## Crystals that contain platinum and their density and volume per atom

Below you'll find the density and volume per atom of 6 crystals that contain platinum. Everything was calculated in VASP at the revPBE level. The mean atomic mass is fixed by the formula alone and isn't an output of the calculations. One thing to remember about revPBE: it tends to overestimate volumes slightly, which pushes densities slightly down.

| crystal | structure | density (g/cm³) | mean atomic mass (u) | volume per atom (Å³) |
|---|---|---|---|---|
| PdPt | R-3m | 16.0 | 150.8 | 15.63 |
| CuPt | P4/nmm | 15.2 | 129.3 | 14.10 |
| YPt | rock salt | 9.6 | 142.0 | 24.44 |
| PtSe | WC type | 11.6 | 137.0 | 19.56 |
| PtTe2 | CdI2 type | 9.2 | 150.1 | 27.02 |
| FePt | P4/mmm | 14.6 | 125.5 | 14.24 |

The range of volume per atom runs from 14.10 Å³ for CuPt up to 27.02 Å³ for PtTe2. Volume per atom and density mostly pull in opposite directions in this table. It doesn't hold for PdPt compared with CuPt. Its volume per atom is larger (15.63 Å³ against 14.10 Å³), yet its density, at 16.0 g/cm³, is higher than that of CuPt, at 15.2 g/cm³. The average atom in PdPt weighs 150.8 u, while in CuPt it weighs 129.3 u. Since density is mean atomic mass divided by volume per atom, PdPt ends up denser despite its larger volume per atom.